The volume per atom, density and formation energy shown here were obtained from PBEsol calculations in VASP 6.6.1 for 6 crystals of space group Fm-3.

| crystal | volume per atom (Å³) | density (g/cm³) | formation energy (eV/atom) |
|---|---|---|---|
| V12Si2GeSn | 13.3 | 6.718 | −0.372 |
| Nb12BiSb3 | 18.1 | 9.676 | −0.266 |
| Nb12Al2GaSn | 17.2 | 8.184 | −0.202 |
| V12FeCoNi2 | 12.2 | 7.195 | −0.198 |
| Nb12Bi3Sb | 18.5 | 10.461 | −0.114 |
| V12CdHgGe2 | 13.8 | 8.048 | −0.052 |

Nb12Bi3Sb came out with the largest volume per atom, 18.5 Å³, and V12FeCoNi2 with the smallest volume per atom, 12.2 Å³. When the crystals were compared, those with a higher density mostly also had a larger volume per atom. V12FeCoNi2 and V12Si2GeSn went against this. With 7.195 g/cm³, V12FeCoNi2 had a higher density than V12Si2GeSn, which had 6.718 g/cm³. Even so, the volume per atom of V12FeCoNi2, 12.2 Å³, was smaller than that of V12Si2GeSn, 13.3 Å³. Each density followed from the mean atomic mass divided by the volume per atom. Since the masses were in u and the volumes in Å³, the values were multiplied by 1.6605 to get g/cm³. Splitting the table into the 3 crystals that contain niobium and the rest gave a mean volume per atom of 17.9 Å³ for the first group and 13.1 Å³ for the second. These calculations did not show whether all of these crystals can actually be made, and some of them exist only on paper.